# Formation energy and minimum direct gap of crystals of space group C2/m that contain oxygen

The formation energy and minimum direct gap given here for 9 crystals of space group C2/m that contain oxygen are results of LDA calculations carried out with CP2K.

| crystal | formation energy (eV/atom) | minimum direct gap (eV) |
|---|---|---|
| ZrTiO4 | -3.53 | 3.021 |
| Ga4GeO8 | -2.09 | 2.322 |
| ScAlCu2O4 | -2.44 | 2.075 |
| ScGaCu2O4 | -2.05 | 1.422 |
| In4GeO8 | -1.72 | 1.250 |
| ScInCu2O4 | -1.94 | 1.193 |
| AlIn3Cu4O8 | -1.51 | 0.707 |
| GaIn3Cu4O8 | -1.33 | 0.525 |
| CdSnO3 | -1.50 | 0.484 |

GaIn3Cu4O8 has the highest formation energy of the table, -1.33 eV/atom, and ZrTiO4 the lowest, -3.53 eV/atom. A tendency is seen for the minimum direct gap to be smaller in crystals whose formation energy is higher. Ga4GeO8 does not follow this tendency. Compared with ScAlCu2O4, it has the higher formation energy (-2.09 eV/atom against -2.44 eV/atom), but the larger minimum direct gap (2.322 eV against 2.075 eV).